The density and band gap given here for 10 crystals that contain oxygen were obtained by calculation, using r2SCAN as implemented in VASP 6.6.1.

```
crystal	structure	density (g/cm³)	band gap (eV)
LaO2	I4/mmm	6.954	0.0
ZrNb2Pb3O9	Cm	8.338	0.0
SrTiRu2O6	P4/mmm	6.193	0.0
MgFeO2	C2/m	4.886	0.0
TiWO5	Pm	6.183	1.7
TaBiO4	I4_1/amd	7.962	3.3
ZrSnO4	P-42_1m	6.042	3.4
Ti2GeSnO8	P3	2.525	4.3
ZrSi3O8	P-4m2	2.116	5.2
BaAlBO3F2	P-62c	4.484	7.2
```

In most cases, a crystal whose band gap is larger has a density that is lower, although there are exceptions. TaBiO4 and MgFeO2 go against this tendency. The band gap of TaBiO4 (3.3 eV) is larger than that of MgFeO2 (0.0 eV), yet its density (7.962 g/cm³) is higher than the density of MgFeO2 (4.886 g/cm³).